# Density, band gap and volume per atom for a set of crystals that contain strontium

VASP calculations at the MS-B86bl level gave the density, band gap and volume per atom of 8 crystals that contain strontium shown in the table. Values of the mean atomic mass follow from the composition and were not obtained from the calculations.

| crystal | mean atomic mass (u) | density (g/cm³) | band gap (eV) | volume per atom (Å³) |
|---|---|---|---|---|
| SrS3 (Aea2) | 46 | 2.845 | 1.672 | 26.82 |
| SrAuAs (P6_3/mmc) | 120 | 7.888 | 0.000 | 25.23 |
| Sr2CuO3 (Immm) | 48 | 5.280 | 0.000 | 15.03 |
| SrMgO2 (P4/mmm) | 36 | 4.140 | 2.184 | 14.43 |
| SrZrO3 (I4/mcm) | 45 | 5.287 | 3.918 | 14.25 |
| Sr2ZrHfO6 (I4/m) | 54 | 6.389 | 4.078 | 14.06 |
| SrHfO3 (I4/mcm) | 63 | 7.520 | 4.295 | 13.87 |
| SrCaTi2O6 (R3) | 32 | 4.065 | 3.883 | 13.05 |

SrMgO2 and SrZrO3 have nearly the same volume per atom (14.43 Å³ and 14.25 Å³) but clearly different band gaps (2.184 eV and 3.918 eV). Crystals with a larger volume per atom mostly have a smaller band gap. This does not hold for Sr2ZrHfO6 and SrCaTi2O6: Sr2ZrHfO6 has the larger volume per atom of the two, 14.06 Å³ compared with 13.05 Å³, while its band gap of 4.078 eV is larger than the 3.883 eV of SrCaTi2O6.